Results for crystals that contain scandium: effective hole mass and band gap

This table holds effective hole mass and band gap of 10 crystals that contain scandium, all worked out by calculation in CP2K with PBE.

```
crystal        structure  hole mass (mₑ)  band gap (eV)
Sc2TiAlO6            R32           3.934           0.43
Sc2Al4GaInO12        P-1           1.298           2.10
La2ScAlO6         P4/mmm           1.081           2.77
LuScInN3            Imm2           0.612           1.14
Sc3BiSe2O4          Amm2           0.610           0.83
ScAlGa2N4           P3m1           0.564           2.33
Sc2GaN3             C2/m           0.526           0.86
YScN2               P3m1           0.480           1.47
YScAlN3             C2/m           0.423           0.39
Sc3AlN4               Pm           0.416           1.06
```

La2ScAlO6 has the largest band gap in the table, at 2.77 eV, and YScAlN3 the smallest, at 0.39 eV. In this set, the band gap does not follow the effective hole mass in any clear way.